# Elastic constant C12 and Young's modulus for crystals of space group P3m1: calculated values

Here we have 7 crystals of space group P3m1. Their elastic constant C12 and Young's modulus were computed with GFN1-xTB, using tblite.

```
crystal	C12 (GPa)	Young's modulus (GPa)
NbMo3Se4S4	31	56
Ge2Sn	49	66
Ge7Sn	53	68
Ga5InAs3P3	48	73
Al2InP3	49	80
Ge5C7	112	108
TiSi4C5	129	252
```

As a rule, crystals with a higher Young's modulus here also have a higher elastic constant C12, though not every pair follows it. Look at Ga5InAs3P3 and Ge2Sn to see that the rule is not strict: Ga5InAs3P3 has a higher Young's modulus (73 GPa against 66 GPa), but a lower elastic constant C12 (48 GPa against 49 GPa). Looking at the Young's modulus, TiSi4C5 sits at the top with 252 GPa, while NbMo3Se4S4 is at the bottom with 56 GPa.